This table contains volume per atom, band gap and maximum atomic spin moment of 7 crystals of space group C2 that contain sulfur, computed at the PBEsol level with VASP 6.6.1.

| crystal | volume per atom (Å³) | band gap (eV) | max. spin moment of an atom (μB) |
|---|---|---|---|
| Ga2NiSe2S2 | 21.0 | 0.00 | 1.029 |
| Tl2Fe2Ni2TeS3 | 18.9 | 0.00 | 1.658 |
| Fe2Cu2Te3S | 21.1 | 0.00 | 2.282 |
| Ti2FeSeS2 | 14.7 | 0.00 | 2.388 |
| KCrAs2S7 | 24.7 | 0.46 | 2.680 |
| KCrSb2S7 | 27.5 | 0.45 | 2.703 |
| V2MnCuS7 | 19.4 | 0.00 | 3.112 |

At the top of the range in volume per atom stands KCrSb2S7 with 27.5 Å³. At the bottom stands Ti2FeSeS2 with 14.7 Å³. Crystals with a larger volume per atom mostly have a larger band gap as well. One exception is given by KCrSb2S7 and KCrAs2S7, with values of volume per atom of 27.5 Å³ and 24.7 Å³ and values of band gap of 0.45 eV and 0.46 eV. Here the crystal with the larger volume per atom, KCrSb2S7, has the smaller band gap.